Computed values of transverse speed of sound, mean nearest-neighbour distance and elastic constant C12 for crystals of space group P-43m

In the table I have put together the transverse speed of sound, mean nearest-neighbour distance and elastic constant C12 of 20 crystals of space group P-43m. I calculated every value myself in UPET at the PET-OMat-S level.

```
crystal      transverse speed of sound (km/s)  mean nearest-neighbour distance (Å)  C12 (GPa)
GaIn3Bi4                                 1.39                               2.8814       25.8
Na3SrYSe4                                1.68                               2.8549       24.0
MgCd3Te4                                 1.57                               2.8400       30.0
Rb4MoS4                                  1.55                               2.7866        7.3
MgZn3Te4                                 1.92                               2.7030       32.5
Si3Sb4                                   2.24                               2.6512       32.1
Zr4Co4Sb3As                              3.21                               2.6033       66.5
Al4Sb3As                                 2.76                               2.5932       37.8
SiGe4Sn3                                 2.45                               2.5553       36.3
SrLiAl3P4                                2.24                               2.4258       45.8
Cu3AsSe4                                 1.75                               2.4158       56.3
Li3NbS4                                  1.88                               2.3837        1.8
V4Ni4Si3Sn                               3.46                               2.3753      109.6
ZnBe3Se4                                 3.12                               2.2883       47.3
Si7C                                     5.14                               2.1365       69.9
Be4SeS3                                  4.64                               2.1354       57.9
Ge5C3                                    3.98                               2.0996       80.2
Mg4MnN4                                  3.95                               2.0751       68.2
Si5C3                                    6.53                               1.9983       96.5
B4PN3                                    8.74                               1.6680      143.5
```

At the top of the range for mean nearest-neighbour distance is GaIn3Bi4 with 2.8814 Å, and at the bottom is B4PN3 with 1.6680 Å. The mean nearest-neighbour distance and the transverse speed of sound mostly move in opposite directions: when the mean nearest-neighbour distance is larger, the transverse speed of sound is usually lower. For Zr4Co4Sb3As and Li3NbS4, the relation is reversed. The mean nearest-neighbour distance of Zr4Co4Sb3As is larger (2.6033 Å against 2.3837 Å), but its transverse speed of sound is higher (3.21 km/s against 1.88 km/s).